Calculated values of mean nearest-neighbour distance and formation energy are given for 15 crystals that contain yttrium. The calculations used PET-OMat-S in UPET 0.3.1.

| crystal | structure | mean nearest-neighbour distance (Å) | formation energy (eV/atom) |
|---|---|---|---|
| Na3YCl6 | P2_1/c | 2.6931 | −2.1814 |
| Y3Sc4InN8 | Pm | 2.2886 | −1.5746 |
| Y2Sc3InN6 | Cm | 2.2887 | −1.4936 |
| LaYSc8Ga2N12 | C2/m | 2.2325 | −1.4328 |
| Y2Sc2InN5 | R-3m | 2.3381 | −1.4077 |
| Y2ScInN4 | P4mm | 2.2935 | −1.2770 |
| YAl5N6 | C2/m | 2.0050 | −1.1944 |
| Y2Al3InN6 | C2/m | 2.1578 | −1.0053 |
| YGaN2 | P-4m2 | 2.0908 | −0.8543 |
| Y4Ga3BN8 | Pm | 1.9196 | −0.8453 |
| YGaSb2 | C222_1 | 2.8994 | −0.5937 |
| YB2 | P6/mmm | 2.1705 | −0.5748 |
| Y2GaRe4GeC2 | Amm2 | 2.2275 | −0.2827 |
| Y3ScCu4 | Im-3m | 2.9607 | −0.2379 |
| YHf2V | Pmm2 | 3.0137 | 0.3441 |

The highest formation energy belongs to YHf2V and the lowest formation energy to Na3YCl6. The data show no evident relation between the formation energy and the mean nearest-neighbour distance. The 9 crystals that contain nitrogen have a mean formation energy of −1.2317 eV/atom, against −0.5877 eV/atom for the others.